**Effective electron mass and band gap of crystals of four elements**

This table covers effective electron mass and band gap for 8 crystals of four elements. The numbers come from calculations. They were run in VASP with r2SCAN+rVV10. A separate method was used for the structures. They were relaxed with LDA first. The mean atomic mass is not a calculated result. It follows from the formula.

| crystal | structure | electron mass (mₑ) | mean atomic mass (u) | band gap (eV) |
|---|---|---|---|---|
| ScAl2GaO6 | R3 | 0.512 | 26 | 5.443 |
| Hf2SiSnO8 | I-4m2 | 0.584 | 53 | 4.265 |
| BaSrZr2O6 | P4/mmm | 0.491 | 50 | 3.890 |
| NaLiTa2O6 | Cmmm | 0.448 | 49 | 2.864 |
| Sc2AlInN4 | Pmm2 | 0.553 | 36 | 1.624 |
| YSc3InN5 | Cm | 0.385 | 41 | 1.086 |
| Ga2Cd3SnO8 | Cm | 0.202 | 52 | 1.057 |
| AlGa2InSb4 | Ima2 | 0.047 | 96 | 0.451 |

Among these crystals, ScAl2GaO6 has the largest band gap. AlGa2InSb4 has the smallest one. A larger band gap mostly goes with a larger effective electron mass. The link is not strict. Not every pair fits. BaSrZr2O6 has the larger band gap, 3.890 eV compared with 1.624 eV for Sc2AlInN4. Its effective electron mass, 0.491 mₑ, is smaller than the 0.553 mₑ of Sc2AlInN4. The mean band gap is 1.054 eV for the 3 crystals that contain indium. It is 3.504 eV for the remaining ones.